Results for crystals of four elements: elastic constant C44 and band gap

The values below were calculated, not measured. They cover elastic constant C44 and band gap for 10 crystals of four elements and were obtained with PBEsol in the unnamed plane-wave code. Some of the crystals considered exist only on paper, and calculations of this kind do not show which of them can be made.

```
crystal	C44 (GPa)	band gap (eV)
TaAlNiIr (P4mm)	143.14	0.00
LiTaCu2Se4 (P-42m)	4.80	1.50
ZnPdRuPb (P4mm)	41.93	0.00
MgHf2ZnO6 (R3)	49.53	4.39
Ti2GeSnO6 (P4/mmm)	76.56	1.33
Al3CuAs2Se2 (P-4m2)	42.98	0.92
Mg2VGaP4 (I-4)	16.38	0.00
LiIn2AgSe4 (I-4)	19.70	0.76
Lu6AlGaO12 (R-3)	69.43	3.92
GaInCu2O4 (P-3m1)	23.29	0.47
```

Across these crystals, the band gap showed no clear dependence on the elastic constant C44. Averaged over the 4 crystals that contain oxygen, the band gap was 2.53 eV. For the rest it was 0.53 eV.